**Density, formation energy, mean nearest-neighbour distance and minimum direct gap for a set of crystals that contain lead**

The following 16 crystals that contain lead were calculated with LDA, using CP2K. For each crystal the table shows the density, formation energy, mean nearest-neighbour distance and minimum direct gap.

```
crystal                    density (g/cm³)  formation energy (eV/atom)  mean nearest-neighbour distance (Å)  minimum direct gap (eV)
PbTiO3 (I4/m)                         7.24                       -2.58                                 1.90                     1.99
Si4PbC5 (I-4)                         5.65                        0.12                                 1.90                     2.36
TiAl2PbO6 (I-42m)                     6.93                       -2.68                                 1.95                     1.37
SnPbO3 (Amm2)                         9.31                       -1.54                                 2.06                     2.27
MgPbO2 (P4mm)                         6.54                       -1.73                                 2.08                     2.25
PbTiO3 (cubic perovskite)             8.59                       -2.57                                 2.10                     1.52
SnPbBi2O6 (R-3)                       8.92                       -1.34                                 2.15                     1.42
SiPbP2 (R3m)                          4.93                        0.05                                 2.32                     1.13
Zn3PbS4 (P3m1)                        5.15                       -0.74                                 2.35                     1.10
RbKPb2O3 (R-3m)                       6.30                       -1.35                                 2.36                     1.29
MgPbAsP (I2_12_12_1)                  5.28                       -0.14                                 2.56                     0.32
Cd4Pb2Se3S3 (P3m1)                    5.80                       -0.47                                 2.59                     0.93
Zn4PbTe4Se (R3m)                      6.11                       -0.36                                 2.60                     0.57
ZnPb5SeS5 (P2)                        7.57                       -0.52                                 2.63                     0.72
Cd2SnPb2S5 (R3m)                      6.86                       -0.57                                 2.77                     0.47
HgPbTe2 (P3m1)                        7.15                       -0.09                                 2.86                     0.56
```

The minimum direct gap and the mean nearest-neighbour distance tend to move in opposite directions here: a larger minimum direct gap usually comes with a smaller mean nearest-neighbour distance. The trend does not hold for ZnPb5SeS5 and MgPbAsP. The minimum direct gap is 0.72 eV for ZnPb5SeS5 and 0.32 eV for MgPbAsP, while the mean nearest-neighbour distance is 2.63 Å and 2.56 Å respectively, so the mean nearest-neighbour distance of ZnPb5SeS5 is larger. The same kind of deviation appears when SnPbO3 is compared with PbTiO3 (I4/m). The minimum direct gap is larger for SnPbO3 than for PbTiO3 (I4/m), at 2.27 eV and 1.99 eV respectively, whereas the mean nearest-neighbour distance is larger for SnPbO3 than for PbTiO3 (I4/m), at 2.06 Å against 1.90 Å. If we separate out the 7 crystals that contain oxygen, their mean minimum direct gap comes to 1.73 eV, against 0.91 eV for the rest. Si4PbC5 has the largest minimum direct gap in the table (2.36 eV), and MgPbAsP the smallest (0.32 eV). A word of caution: calculations like these cannot show whether all of these crystals can be made, and a few of them exist only on paper.